Using UPET at the PET-OMat-S level, we computed the density and volume per atom of 9 crystals that contain copper. The table collects these results. The column with the mean atomic mass comes straight from the formula, not from the calculations.

```
crystal     structure  mean atomic mass (u)  density (g/cm³)  volume per atom (Å³)
CoCu2Sn       Heusler                    76            9.100                13.901
Cu4HN           P-43m                    45            6.839                10.894
ZnNiCuPt         Pmm2                    96           12.205                13.017
Ta2Cu5Rh         Amm2                    98           11.800                13.765
Li3Cu5           P3m1                    42            5.566                12.626
TaCu          WC type                   122           13.092                15.506
AlIn3Cu4O8       P2/m                    47            5.937                13.174
Al5CuAg4        P-6m2                    63            6.465                16.180
Ba2CuHgO4      P4/mmm                    75            6.596                18.968
```

No crystal in the table exceeds TaCu in density (13.092 g/cm³), and none falls below Li3Cu5 (5.566 g/cm³). Crystals with a higher density mostly have a higher mean atomic mass as well, although this is a tendency rather than a strict rule. The tendency does not hold for Cu4HN and Al5CuAg4. The density of Cu4HN is higher, 6.839 g/cm³ against 6.465 g/cm³, but its mean atomic mass, 45 u, is lower than that of Al5CuAg4, 63 u. Compared with Cu4HN, the crystal Al5CuAg4 has heavier atoms but is still less dense. Its atoms take up more room, 16.180 Å³ against 10.894 Å³ per atom. With density equal to mean atomic mass divided by volume per atom, the larger volume explains the difference completely. A calculation like this cannot show that a crystal can be made, and some of the crystals listed have so far existed only on paper.